The table lists minimum optical phonon frequency, formation energy and lattice parameter a for 9 crystals of space group Fm-3m that contain carbon. All values were calculated with PET-OMat-S in UPET 0.3.1.

| crystal | min. optical phonon at Γ (cm⁻¹) | formation energy (eV/atom) | a (Å) |
|---|---|---|---|
| Ni6Cu2C | 103 | -0.0025 | 7.231 |
| In2Ni6C | 89 | -0.1251 | 7.584 |
| Y2Sc6CN | 68 | -0.3293 | 9.376 |
| Lu2Sc6CN | 58 | -0.3477 | 9.336 |
| Hf2Ga6C | -178 | 0.2131 | 8.417 |
| Ti2Ga6C | -185 | 0.2579 | 8.257 |
| Zr2Ga6C | -212 | 0.1099 | 8.426 |
| ThC12 | -791 | 1.9140 | 7.350 |
| ZrC12 | -945 | 2.1439 | 7.225 |

The lattice parameter a is largest for Y2Sc6CN (9.376 Å). It is smallest for ZrC12 (7.225 Å). Crystals with a higher formation energy mostly have a smaller lattice parameter a. The rule has exceptions. One exception is Ti2Ga6C. Its formation energy of 0.2579 eV/atom exceeds the -0.0025 eV/atom of Ni6Cu2C. Its lattice parameter a, 8.257 Å, is nevertheless larger than the 7.231 Å of Ni6Cu2C. A negative value in this table stands for an imaginary phonon frequency. An imaginary frequency means that the structure is not stable in this form.